This table holds Debye temperature, density and elastic constant C44 for 14 crystals that contain tellurium, all calculated in UPET 0.3.1 at the PET-MAD-S 1.6 level.

```
crystal      structure  elastic Debye temperature (K)  density (g/cm³)  C44 (GPa)
HgSnTeS         P4/mmm                          190.6             7.36       18.1
Al5AgTe8         F-43m                          210.8             5.29       33.1
CdTe          wurtzite                          156.4             5.66       11.0
Ge2SnTe2Se        P3m1                          201.5             5.85       29.8
Zn5Cd2Te7          R3m                          201.2             5.65       16.7
MgHg2Te2Se        P3m1                          124.5             6.41        6.9
RbCu4Te3        P4/mmm                          140.6             6.29        8.3
LiZnPTe4           I-4                          163.2             4.62       16.5
Zn3Te2Se          P3m1                          240.2             5.52       23.3
Li3TlTe3         Pm-3m                          175.2             4.67        9.0
Ta4AlTe4Se4      F-43m                          167.1             7.84       22.2
Mg5TeS4            R3m                          317.3             2.55       17.3
Mg5TeSe4         I-4m2                          247.1             3.38       24.5
Ga2GeTe          I-42d                          261.4             5.34       39.1
```

As a rule, the Debye temperature is higher in crystals whose elastic constant C44 is higher. Ge2SnTe2Se and Mg5TeS4 break the pattern. Elastic constant C44: 29.8 GPa for Ge2SnTe2Se, 17.3 GPa for Mg5TeS4. Debye temperature: 201.5 K for Ge2SnTe2Se, 317.3 K for Mg5TeS4, so the Debye temperature of Ge2SnTe2Se is lower.